Listed below are 9 crystals that contain titanium. For each, the formation energy and volume per atom were calculated with r2SCAN, using VASP 6.6.1.

```
crystal      structure  formation energy (eV/atom)  volume per atom (Å³)
Ba3HfTi2O9       P-3m1                     -3.5492                  13.3
Ti4Pb2ClO9F         Cm                     -2.8556                  13.7
HfTi2Pb3O9       P-3m1                     -2.6534                  12.9
TiIrW2O8          Cmm2                     -2.0897                  11.0
TiRuSb2O6         C2/m                     -1.4965                  12.8
Hf2TiC3         I4/mmm                     -1.0871                  11.8
TiW2CN2          P-6m2                     -0.8736                  10.1
TiAu2           I4/mmm                     -0.4888                  16.9
TiTaV2Si4         Pmm2                     -0.3264                  14.2
```

The volume per atom ranges from 10.1 Å³ for TiW2CN2 to 16.9 Å³ for TiAu2. Knowing the formation energy of a crystal here gives no clear hint about its volume per atom.